Densities of crystals that contain selenium

The densities tabulated here were calculated for 8 crystals that contain selenium. The calculations used PBE and were run in the unnamed plane-wave code. Mean atomic masses are included for reference. They are fixed by the composition and do not come from the calculations.

| crystal | structure | mean atomic mass (u) | density (g/cm³) |
|---|---|---|---|
| Nb2PdSe4 | P-3m1 | 86.87 | 6.59 |
| RuSe3 | P6_3/mmc | 84.50 | 5.81 |
| Ge3Se2 | R-3m | 75.17 | 5.80 |
| Mo2Se5 | P2_1/m | 83.82 | 5.48 |
| Zn4Se3S | I-42m | 66.31 | 4.86 |
| ZnCdSe4S2 | P-4m2 | 69.72 | 3.81 |
| Be2Se | P6/mmm | 32.33 | 3.80 |
| CaSe | P-3m1 | 59.52 | 3.70 |

There is a general tendency for the mean atomic mass to be higher where the density is higher, although the pattern is not strict. One departure from the trend involves Ge3Se2 and Mo2Se5. The density is 5.80 g/cm³ for Ge3Se2 and 5.48 g/cm³ for Mo2Se5, whereas the mean atomic mass is 75.17 u and 83.82 u respectively, so the mean atomic mass of Ge3Se2 is lower despite its higher density.

Although its atoms are heavier, Mo2Se5 is the less dense of the two because they take up more room, 25.4 Å³ per atom against 21.5 Å³ for Ge3Se2. The highest density in the table belongs to Nb2PdSe4 (6.59 g/cm³). The lowest density belongs to CaSe (3.70 g/cm³). Although the density of ZnCdSe4S2 (3.81 g/cm³) is close to that of Be2Se (3.80 g/cm³), their mean atomic masses differ markedly: 69.72 u against 32.33 u.